The volume per atom and density reported here for 13 crystals of space group P6_3/m are calculated values. They were obtained with the unnamed plane-wave code, using r2SCAN.

| crystal | volume per atom (Å³) | density (g/cm³) |
|---|---|---|
| Si3As4 | 24.772 | 3.7 |
| AcBr3 | 34.266 | 5.7 |
| Hf3Ru2 | 19.595 | 12.5 |
| InMo3Te3 | 26.224 | 7.1 |
| AcCl3 | 29.388 | 4.7 |
| Lu3Ru2 | 21.987 | 11.0 |
| AcI3 | 43.236 | 5.8 |
| Si3P4 | 21.497 | 2.3 |
| BaMo3Te3 | 26.532 | 7.2 |
| BaMo3Se3 | 22.719 | 6.9 |
| Sn3As4 | 32.911 | 4.7 |
| Si3N4 | 10.397 | 3.2 |
| Si3As3N | 20.294 | 3.8 |

The density does not follow the volume per atom in any clear way for these crystals. Density was obtained as the mean atomic mass over the volume per atom. For masses in u and volumes in Å³, the quotient is multiplied by 1.6605 to give g/cm³.

The largest volume per atom in the table is found for AcI3, at 43.236 Å³, and the smallest for Si3N4, at 10.397 Å³. The mean volume per atom amounts to 35.630 Å³ for the 3 crystals that contain actinium and to 22.693 Å³ for all other crystals in the table.